## Calculated band gaps for crystals of space group Cm that contain sulfur

Using GPAW 26.7.0 with LDA, the band gaps were calculated for 7 crystals of space group Cm that contain sulfur. The table below shows what came out. Before these calculations, the crystal structures had been relaxed with r2SCAN. The mean atomic mass is given for reference. It follows from the formula and is not something the calculations produce.

\begin{tabular}{lrr}
\hline
crystal & band gap (eV) & mean atomic mass (u) \\
\hline
Ge2Sb2Te3S2 & 0.269 & 92.86 \\
Zn2BeHg3S6 & 0.344 & 77.83 \\
Cu2HgSiTeSeS2 & 0.193 & 78.31 \\
Pb2Sb2Te3S2 & 0.252 & 122.76 \\
Sn2Sb2Te3S2 & 0.210 & 103.10 \\
Ge2Sb2S5 & 0.168 & 61.01 \\
Cu2HgGeTeSeS2 & 0.000 & 83.88 \\
\hline
\end{tabular}

The band gap spans a range from 0.000 eV for Cu2HgGeTeSeS2 up to 0.344 eV for Zn2BeHg3S6. These are the smallest and largest values in the table. If we compare the band gap with the mean atomic mass, no clear pattern appears. Knowing one of them here does not tell us much about the other. Taking the mean band gap over the 3 crystals that contain germanium gives 0.146 eV. For the remaining crystals, the mean is 0.250 eV.